**Summary of formation energy, mean nearest-neighbour distance and band gap for crystals that contain zinc**

Listed are 13 crystals that contain zinc with their formation energy, mean nearest-neighbour distance and band gap, as calculated by r2SCAN in VASP.

```
crystal       structure  formation energy (eV/atom)  mean nearest-neighbour distance (Å)  band gap (eV)
KZnBi            P4/nmm                      -0.351                               3.0924          0.000
ZnWSe4             Pnc2                      -0.251                               2.4926          0.000
La3ZnO4           P-43m                      -2.637                               2.4040          0.000
Ti3Zn2O8           R-3m                      -2.770                               1.9498          2.369
MgZnSe2            R-3m                      -0.974                               2.6836          0.851
ZnPb3Se4          Pm-3m                      -0.521                               3.0073          0.000
Sr2ZnAs2         I4/mmm                      -1.047                               2.6102          0.700
Zn3Al2N4           C2/c                      -0.678                               1.8674          1.557
ZnCu2SiS4           I-4                      -0.692                               2.2081          2.097
ZnS              P6_3mc                      -0.982                               2.3325          2.757
ZnCu          CsCl type                      -0.101                               2.5324          0.000
Zn2BeSeS2         I-4m2                      -0.966                               2.2657          2.967
ZnAl2In2CdO8       Imm2                      -2.232                               1.9816          2.330
```

On the whole, the band gap is smaller where the mean nearest-neighbour distance is larger, although the tendency is not strict. One departure from this is found for MgZnSe2 compared with La3ZnO4. The mean nearest-neighbour distance is larger for MgZnSe2 (2.6836 Å against 2.4040 Å), but the band gap is larger (0.851 eV against 0.000 eV). Another exception is given by ZnS and Zn3Al2N4. Although ZnS has a larger mean nearest-neighbour distance than Zn3Al2N4, 2.3325 Å versus 1.8674 Å, a band gap of 2.757 eV is computed for it, which is larger than the 1.557 eV of Zn3Al2N4.